This table contains 12 crystals with the rock-salt structure with their density and lattice parameter a, calculated with PBEsol+D4 in GPAW. Unlike the other columns, mean atomic mass does not come from the calculations but from the formula.

```
crystal  density (g/cm³)  a (Å)  mean atomic mass (u)
PbSe                 8.6    6.0                   143
SnTe                 6.8    6.2                   123
SnSe                 6.4    5.9                    99
HfC                 13.0    4.6                    95
AgCl                 6.0    5.4                    72
ZrS                  6.0    5.1                    62
KBr                  2.9    6.5                    60
ZrC                  6.8    4.6                    52
CoO                  6.9    4.2                    37
NiO                  7.1    4.1                    37
FeO                  6.1    4.3                    36
TiC                  5.1    4.3                    30
```

The data show a general tendency for lattice parameter a to increase as mean atomic mass increases. SnSe departs from the tendency relative to KBr: mean atomic mass 99 u against 60 u, lattice parameter a 5.9 Å against 6.5 Å. Its lattice parameter a is thus smaller although its mean atomic mass is higher. The 3 crystals that contain oxygen have a mean lattice parameter a of 4.2 Å. For the others, the mean is 5.4 Å.